**Surface energy and mean nearest-neighbour distance for films with (11-20) faces**

This table lists surface energy and mean nearest-neighbour distance for 18 films with (11-20) faces. All values were calculated with MACE-MPA-0 in MACE 0.3.16.

```
crystal             crystal structure    film  surface energy (J/m²)  mean nearest-neighbour distance (Å)
SnPb2Te2Se(11-20)               P-3m1   6.6 Å                   0.37                                 3.03
Al3In2Sb4As(11-20)                R3m   4.4 Å                   0.37                                 2.63
AlGaInSb3(11-20)                 P3m1   8.9 Å                   0.42                                 2.70
Ga2InSbAs2(11-20)                P3m1   8.6 Å                   0.43                                 2.53
ZnTe(11-20)                    P6_422   7.8 Å                   0.44                                 2.62
Li5NCl2(11-20)                   R-3m   9.0 Å                   0.51                                 2.14
GaInP2(11-20)                     R3m   4.1 Å                   0.51                                 2.37
CrCuS2(11-20)                     R3m   5.3 Å                   0.53                                 2.23
CdCu2Sn(11-20)                  P-6m2   8.4 Å                   0.68                                 2.60
ZrTe(11-20)                 NiAs type   7.4 Å                   0.79                                 2.85
ThPb(11-20)                      R-3m   7.0 Å                   0.84                                 3.35
HfMoN2(11-20)                   P-6m2   8.8 Å                   1.49                                 2.12
CoCu(11-20)                   WC type   8.6 Å                   1.82                                 2.41
MoP(11-20)                    WC type  11.2 Å                   2.24                                 2.40
Zr2HfNbN4(11-20)                P-6m2   4.6 Å                   2.25                                 2.11
TaNbC2(11-20)                   P-6m2   7.3 Å                   2.26                                 2.05
ScAlN2(11-20)                    R-3m   7.6 Å                   2.36                                 2.04
ScB2(11-20)                    P6/mmm  10.9 Å                   2.88                                 2.00
```

- The mean nearest-neighbour distance ranges from 2.00 Å for ScB2(11-20) to 3.35 Å for ThPb(11-20).
- The mean nearest-neighbour distances mostly run against the surface energies. A crystal with a higher surface energy usually has a smaller mean nearest-neighbour distance.
- ThPb(11-20) and Ga2InSbAs2(11-20) run against this tendency. The surface energy of ThPb(11-20) is higher, at 0.84 J/m² against 0.43 J/m². Yet its mean nearest-neighbour distance is larger, at 3.35 Å against 2.53 Å.
- A further case runs against the tendency. For CoCu(11-20), the surface energy is 1.82 J/m², and for Li5NCl2(11-20) it is 0.51 J/m². The mean nearest-neighbour distance of CoCu(11-20) is larger, at 2.41 Å compared to 2.14 Å for Li5NCl2(11-20).